## Band gaps of crystals that contain oxygen: Calculated Values

Calculated with PBE in Quantum ESPRESSO, the band gaps of 15 crystals that contain oxygen are collected in the table below. The geometries used here were relaxed with PBEsol in an earlier step. Of the quantities shown, the mean atomic mass is the one set by the formula alone.

```
crystal                    band gap (eV)  mean atomic mass (u)
AlCo2AuO4 (C2/m)                    0.00                 50.73
Si3GeO8 (P321)                      4.53                 23.74
Zr3NbO8 (R-3m)                      0.00                 41.21
La2ScAlO6 (Fm-3m)                   3.28                 44.58
Mg2SiSnO6 (R3)                      3.30                 29.14
HfTiWMoO8 (Pm)                      0.00                 52.84
LaScO3 (P6_3/mmc)                   3.29                 46.37
La2NiSnO6 (P4/mmm)                  0.00                 55.12
MgTi4NiO8 (F-43m)                   0.00                 28.75
HfO2 (rutile)                       4.05                 70.16
CoO (R-3m)                          0.00                 37.47
Ca2Mg2CdO5 (Immm)                   2.20                 32.12
NbGaO4 (I-4m2)                      1.89                 37.77
LaScO3 (P-3m1)                      2.99                 46.37
MgHfO3 (cubic perovskite)           0.88                 50.16
```

For the rest of the table the mean band gap is 1.40 eV, compared with 3.19 eV for the 3 crystals that contain scandium. Across the table, the band gap says little about the mean atomic mass.